# Results for films with (010) faces: electron affinity, ionisation energy and minimum direct gap

This table gives the electron affinity, ionisation energy and minimum direct gap of 14 films with (010) faces. All values were calculated with HSE06 using VASP. Before these calculations, I relaxed all structures with PBE.

```
crystal,crystal structure,film,electron affinity (eV),ionisation energy (eV),minimum direct gap (eV)
ScAlGaN3(010),Imm2,8.8 Å,1.921,5.110,3.189
ScGaN2(010),Pmmn,9.0 Å,1.931,4.767,3.121
Mg4CdO5(010),Immm,8.8 Å,2.507,6.005,3.511
SiGeSn(010),Cm,"6.3 Å, H-capped",3.110,5.148,2.117
HfTiO4(010),P2_1/m,7.3 Å,3.411,8.451,5.130
BiSeI(010),Pnma,4.2 Å,3.787,6.567,2.813
Ge2SnTe3(010),Cm,8.6 Å,3.895,5.042,1.286
Al2GaAs2P(010),Imm2,12.0 Å,3.953,5.732,2.344
In3SbP2(010),Imm2,13.1 Å,3.957,4.970,1.014
TiO2(010),Pnma,9.4 Å,3.978,8.395,4.548
Ge3TeSeS(010),Cm,6.0 Å,4.093,5.405,1.483
Ge5Te3SeS(010),Cm,6.2 Å,4.161,5.282,1.151
In3AsP2(010),Imm2,6.4 Å,4.272,5.404,1.579
SiGeO4(010),Cmmm,12.4 Å,5.233,8.998,3.831
```

In general, the minimum direct gap is larger where the ionisation energy is higher, though not in every case. The tendency does not hold for Ge3TeSeS(010) and ScGaN2(010). The ionisation energy of Ge3TeSeS(010) is higher (5.405 eV, against 4.767 eV for ScGaN2(010)). Its minimum direct gap is smaller (1.483 eV, against 3.121 eV). I obtain the largest minimum direct gap for HfTiO4(010), with 5.130 eV, and the smallest for In3SbP2(010), with 1.014 eV.